Crystals of two elements, calculated electronic permittivity, density and minimum direct gap

This table holds calculated values of the electronic permittivity, density and minimum direct gap for 7 crystals of two elements. All calculations used r2SCAN+D3(BJ)-ATM and were run in the unnamed plane-wave code.

```
crystal            electronic relative permittivity  density (g/cm³)  minimum direct gap (eV)
CdS (wurtzite)                                 5.39              4.8                      1.7
GeC (P6_3mc)                                   7.54              5.9                      3.6
AlP (zinc blende)                              7.32              2.4                      4.0
TiO2 (I4_1/amd)                                6.01              3.9                      2.9
SiS2 (P3_221)                                  5.48              2.4                      3.0
TiO2 (rutile)                                  6.99              4.3                      2.2
AlN (rock salt)                                4.73              4.2                      6.6
```

We see no clear connection between the electronic permittivity and the density among these crystals. The highest electronic permittivity belongs to GeC, at 7.54. The lowest belongs to AlN, at 4.73. CdS and SiS2 have nearly the same electronic permittivity (5.39 and 5.48), but clearly different density: 4.8 g/cm³ against 2.4 g/cm³.